### Minimum direct gap, mean nearest-neighbour distance and electron affinity of films that contain oxygen

The numbers below are calculated, not measured. They give minimum direct gap, mean nearest-neighbour distance and electron affinity for 9 films that contain oxygen, from PBE runs in CP2K 2026.2.

| crystal | crystal structure | film | minimum direct gap (eV) | mean nearest-neighbour distance (Å) | electron affinity (eV) |
|---|---|---|---|---|---|
| Y2Te2O(11-20) | P-6m2 | 8.0 Å | 1.0 | 2.635 | 3.34 |
| GeO2(100) | rutile | 11.1 Å | 1.6 | 1.883 | 6.66 |
| MgCdO2(110) | P4/mmm | 4.6 Å | 1.8 | 2.180 | 3.90 |
| NbNO(100) | I4_1md | 3.9 Å | 1.9 | 1.938 | 5.08 |
| SrCa2O3(001) | – | 14 Å, Sr at the surface | 2.2 | 2.389 | 0.52 |
| TiO2(110) | I4_1/amd | 9.3 Å | 2.2 | 1.875 | 4.50 |
| Sr2ZnWO6(010) | P2_1/c | 5.6 Å | 3.1 | 1.946 | 2.25 |
| HfO2(001) | Pbca | 5.0 Å | 3.4 | 1.998 | 4.05 |
| CO2(0001) | P3_121 | 6.1 Å | 5.3 | 1.327 | 4.22 |

Crystals with a larger mean nearest-neighbour distance mostly have a smaller electron affinity. It's a tendency, not a rule. Compare GeO2(100) with CO2(0001). GeO2(100) has a larger mean nearest-neighbour distance (1.883 Å against 1.327 Å). Its electron affinity, though, is larger: 6.66 eV against 4.22 eV. MgCdO2(110) does not follow the tendency either, compared with Sr2ZnWO6(010). Its mean nearest-neighbour distance is larger, at 2.180 Å against 1.946 Å. Its electron affinity is larger, though, at 3.90 eV against 2.25 eV. SrCa2O3(001) has the smallest electron affinity here, 0.52 eV. At the other end is GeO2(100), with 6.66 eV.